The table lists 7 crystals of space group R3 that contain bromine with their density, lattice parameter c and volume per atom. We calculated these values with rev-vdW-DF2, using VASP 6.6.1.

| crystal | density (g/cm³) | c (Å) | volume per atom (Å³) |
|---|---|---|---|
| NiSnBr6 | 4.8 | 18.466 | 28.266 |
| LiTaAuBr6 | 5.9 | 18.374 | 26.991 |
| CrFeBr6 | 4.6 | 18.255 | 26.671 |
| VFeBr6 | 4.6 | 18.019 | 26.382 |
| MnCrBr3Cl3 | 3.9 | 17.715 | 24.332 |
| CrCoBr3Cl3 | 4.1 | 17.452 | 22.951 |
| CrFeBr3F3 | 4.2 | 16.086 | 20.215 |

The lattice parameter c reaches its maximum of 18.466 Å for NiSnBr6. Its minimum, 16.086 Å, belongs to CrFeBr3F3. Sorting the crystals by lattice parameter c gives exactly the same order as sorting them by volume per atom. We separate the 4 crystals that contain chromium from the rest. Their mean lattice parameter c is 17.377 Å, against 18.286 Å for the others.